**Minimum direct gaps of crystals of three elements**

The table holds calculated minimum direct gaps. It covers 12 crystals of three elements. The calculations used LDA in FLEUR MaX-R8.1. Before these calculations, the structures were relaxed with PBE. The mean atomic mass is not a calculated result. It follows from the formula.

```
crystal	minimum direct gap (eV)	mean atomic mass (u)
ScAlO3 (R3c)	4.67	24
ZrSiO4 (I4_1/a)	4.18	31
BaLi2I4 (P-42m)	3.54	94
CsPbF3 (Amm2)	2.93	79
LuTaO4 (P-4m2)	2.60	70
PbZrO3 (P4mm)	2.59	69
Mg3Zn5O8 (C2)	1.61	33
Y2AlN3 (P-3m1)	1.41	41
Na2ZnO2 (P2_1/c)	1.34	29
ScInN2 (C2/m)	1.21	47
LiMgP (Pnma)	0.99	21
Sc7InN8 (P2/m)	0.31	34
```

The minimum direct gap is largest for ScAlO3, 4.67 eV, and smallest for Sc7InN8, 0.31 eV. There is no clear link between the minimum direct gap and the mean atomic mass in these data. Split the table. The 3 crystals that contain nitrogen average 0.98 eV in minimum direct gap. The others average 2.72 eV.